**Table of effective electron mass and band gap for crystals of space group P3m1 that contain oxygen**

For 6 crystals of space group P3m1 that contain oxygen, we report the effective electron mass and band gap as obtained from calculations with PBEsol, run in VASP 6.6.1. No calculation is needed for the mean atomic mass, which is obtained from the composition given by the formula.

| crystal | mean atomic mass (u) | electron mass (mₑ) | band gap (eV) |
|---|---|---|---|
| MgCdO2 | 42.2 | 0.19 | 0.75 |
| Mg4GeSnO8 | 29.8 | 0.36 | 2.63 |
| CdSn3O4 | 66.6 | 0.41 | 0.43 |
| HfSi2SnO8 | 40.1 | 1.09 | 3.05 |
| LaAl3O6 | 31.6 | 1.51 | 2.45 |
| Ba2NiPtO6 | 62.4 | 2.10 | 0.75 |

- Of all entries, HfSi2SnO8 has the largest band gap, at 3.05 eV, while CdSn3O4 has the smallest band gap, at 0.43 eV.
- A larger band gap mostly goes together with a lower mean atomic mass in this set, with some exceptions.
- An example that runs the other way is HfSi2SnO8, whose band gap of 3.05 eV is larger than the 2.63 eV of Mg4GeSnO8, while its mean atomic mass, 40.1 u, is higher than the 29.8 u found for Mg4GeSnO8.